### Elastic constant C44, Debye temperature, elastic constant C12 and longitudinal speed of sound of crystals of space group P4/mmm

For 6 crystals of space group P4/mmm, we calculated the elastic constant C44, Debye temperature, elastic constant C12 and longitudinal speed of sound with PET-OMat-S, using UPET. The results are collected in the table below.

| crystal | C44 (GPa) | elastic Debye temperature (K) | C12 (GPa) | longitudinal speed of sound (km/s) |
|---|---|---|---|---|
| Cd7Pb | 3 | 78 | 31 | 2.2 |
| GeSnS2 | 16 | 283 | 58 | 4.3 |
| Sc3InN4 | 131 | 698 | 68 | 8.1 |
| K2NbVO6 | 99 | 735 | 69 | 8.6 |
| NbRu | 48 | 295 | 187 | 5.4 |
| Nb3W | 10 | 179 | 204 | 4.5 |

As a rule, the longitudinal speed of sound tends to be higher where the Debye temperature is higher. Compare GeSnS2 and Nb3W: GeSnS2 has a higher Debye temperature, 283 K against 179 K, and still its longitudinal speed of sound of 4.3 km/s is lower than the 4.5 km/s of Nb3W. At the top of the range in longitudinal speed of sound sits K2NbVO6 with 8.6 km/s, and at the bottom Cd7Pb with 2.2 km/s.